Calculated effective hole mass, effective electron mass and band gap for crystals that contain selenium

We calculated effective hole mass, effective electron mass and band gap for 6 crystals that contain selenium. The method was TASK and the program was GPAW 26.7.0. The results are collected in the table below. A different method, PBE+D3(BJ), was used to relax the structures first.

```
crystal     structure  hole mass (mₑ)  electron mass (mₑ)  band gap (eV)
BiSbTe2Se         R3m           0.069               0.131           0.49
MoSeS          P6_3mc           0.726               0.573           0.95
WMoSe3S          P3m1           0.801               0.662           0.73
WMoSe4          P-6m2           0.807               0.539           1.09
WTeSe          P6_3mc           0.812               0.439           1.00
SeBr4      P2_12_12_1           2.725               1.035           2.02
```

Sorting the rows by band gap reveals a pattern. Crystals whose band gap is larger tend to have an effective hole mass that is larger, though not in every case. Not every pair fits. Compare MoSeS (band gap 0.95 eV, effective hole mass 0.726 mₑ) with WMoSe3S (band gap 0.73 eV, effective hole mass 0.801 mₑ). The band gap is larger for MoSeS, and yet the effective hole mass is smaller. The largest band gap in this set belongs to SeBr4, and the smallest band gap belongs to BiSbTe2Se. Their values are 2.02 eV and 0.49 eV.